Here are 8 films with (001) faces. The columns show surface energy and mean nearest-neighbour distance. These are calculated values. The method is PBE, and the program is GPAW.

```
crystal       crystal structure    film  surface energy (J/m²)  mean nearest-neighbour distance (Å)
Mo(001)                     bcc   6.3 Å                   3.21                                 2.61
WSi2(001)                I4/mmm   7.9 Å                   2.42                                 2.57
Ta2VSi6(001)               C222   6.5 Å                   2.30                                 2.56
RhGe(001)                  Pnma   6.5 Å                   1.43                                 2.46
Ni2Ge(001)                 Pnma   3.6 Å                   1.47                                 2.39
TiCoSi(001)                Pnma  13.8 Å                   2.70                                 2.38
MnS2(001)                  Pa-3  11.0 Å                   0.80                                 2.25
ZrO2(001)              I4_1/amd  16.2 Å                   1.11                                 2.08
```

Mo(001) has the largest mean nearest-neighbour distance in the table, at 2.61 Å. ZrO2(001) has the smallest, at 2.08 Å. The surface energy and the mean nearest-neighbour distance tend to rise together. A higher surface energy usually comes with a larger mean nearest-neighbour distance. Some crystals may not follow. Not every pair fits. TiCoSi(001) has the higher surface energy, 2.70 J/m² compared with 2.30 J/m² for Ta2VSi6(001). Its mean nearest-neighbour distance, 2.38 Å, is smaller than the 2.56 Å of Ta2VSi6(001).